**Ionisation energy, surface energy and band gap of films with (110) faces**

For each of 8 films with (110) faces, the ionisation energy, surface energy and band gap were calculated with PBEsol, using VASP, and are entered in the table.

| crystal | crystal structure | film | ionisation energy (eV) | surface energy (J/m²) | band gap (eV) |
|---|---|---|---|---|---|
| YSc4N5(110) | I4/mmm | 4.6 Å | 2.995 | 1.18 | 0.199 |
| GaAlAs2(110) | Pmn2_1 | 7.2 Å | 4.436 | 1.10 | 0.584 |
| Sc4AlN5(110) | I4/m | 9.8 Å | 3.571 | 2.16 | 0.703 |
| HfCu2Se3(110) | C2/m | 11.2 Å | 5.322 | 0.60 | 0.750 |
| ZnSe(110) | zinc blende | 10.0 Å | 5.659 | 0.42 | 1.779 |
| CuI(110) | zinc blende | 4.2 Å | 4.615 | 0.16 | 1.956 |
| Cs2PtF6(110) | Fm-3m | 9.5 Å | 6.496 | 0.14 | 2.436 |
| ZnF2(110) | rutile | 10.0 Å | 8.035 | 0.49 | 2.965 |

- Of all entries, ZnF2(110) shows the largest band gap (2.965 eV) and YSc4N5(110) the smallest (0.199 eV).
- Where the band gap is larger, the ionisation energy tends to be higher as well.
- The trend fails for Sc4AlN5(110) and GaAlAs2(110). Although the band gap of Sc4AlN5(110) is larger (0.703 eV, against 0.584 eV), its ionisation energy is lower, at 3.571 eV against 4.436 eV.